# Calculated formation energy, band gap and mean nearest-neighbour distance of crystals of space group P-1 that contain oxygen

We calculate the formation energy, band gap and mean nearest-neighbour distance of 14 crystals of space group P-1 that contain oxygen with PBEsol, using VASP 6.6.1, and collect the results in the table below.

```json
[
  {"crystal": "MgMoH2O5", "formation energy (eV/atom)": -1.968, "band gap (eV)": 4.0, "mean nearest-neighbour distance (Å)": 1.5359},
  {"crystal": "LiV4BiO12", "formation energy (eV/atom)": -2.250, "band gap (eV)": 1.5, "mean nearest-neighbour distance (Å)": 1.7812},
  {"crystal": "Li4SiO4", "formation energy (eV/atom)": -2.446, "band gap (eV)": 4.8, "mean nearest-neighbour distance (Å)": 1.7859},
  {"crystal": "NbAlO4", "formation energy (eV/atom)": -2.835, "band gap (eV)": 2.7, "mean nearest-neighbour distance (Å)": 1.8003},
  {"crystal": "VCdAsO6", "formation energy (eV/atom)": -1.679, "band gap (eV)": 1.4, "mean nearest-neighbour distance (Å)": 1.8069},
  {"crystal": "TiGeTe4O12", "formation energy (eV/atom)": -1.548, "band gap (eV)": 3.0, "mean nearest-neighbour distance (Å)": 1.8985},
  {"crystal": "HfTiGe2O8", "formation energy (eV/atom)": -2.529, "band gap (eV)": 1.7, "mean nearest-neighbour distance (Å)": 1.9130},
  {"crystal": "ZrGe2SnO8", "formation energy (eV/atom)": -2.099, "band gap (eV)": 2.6, "mean nearest-neighbour distance (Å)": 1.9131},
  {"crystal": "NaMn3CrO8", "formation energy (eV/atom)": -1.855, "band gap (eV)": 0.0, "mean nearest-neighbour distance (Å)": 1.9447},
  {"crystal": "HfTiTaRuO8", "formation energy (eV/atom)": -2.666, "band gap (eV)": 0.0, "mean nearest-neighbour distance (Å)": 1.9757},
  {"crystal": "Li4V2WMoO8", "formation energy (eV/atom)": -2.111, "band gap (eV)": 0.0, "mean nearest-neighbour distance (Å)": 2.0269},
  {"crystal": "Sr4Hf3NbO12", "formation energy (eV/atom)": -3.352, "band gap (eV)": 0.0, "mean nearest-neighbour distance (Å)": 2.1416},
  {"crystal": "Sb4S5O5", "formation energy (eV/atom)": -0.431, "band gap (eV)": 0.0, "mean nearest-neighbour distance (Å)": 2.1538},
  {"crystal": "CsKTl2O2", "formation energy (eV/atom)": -0.995, "band gap (eV)": 1.3, "mean nearest-neighbour distance (Å)": 2.4870}
]
```

At the top of the range for mean nearest-neighbour distance stands CsKTl2O2 with 2.4870 Å. At the bottom stands MgMoH2O5 with 1.5359 Å. In most cases, a larger mean nearest-neighbour distance goes together with a smaller band gap.

The tendency does not hold for TiGeTe4O12 and LiV4BiO12. With 1.8985 Å against 1.7812 Å, TiGeTe4O12 has the larger mean nearest-neighbour distance, yet its band gap (3.0 eV) is larger than that of LiV4BiO12 (1.5 eV). We see the same break for ZrGe2SnO8 compared with VCdAsO6. The mean nearest-neighbour distance of ZrGe2SnO8 is larger, at 1.9131 Å against 1.8069 Å for VCdAsO6, while its band gap is larger, at 2.6 eV against 1.4 eV.

PBEsol usually gives band gaps that are smaller than the measured values.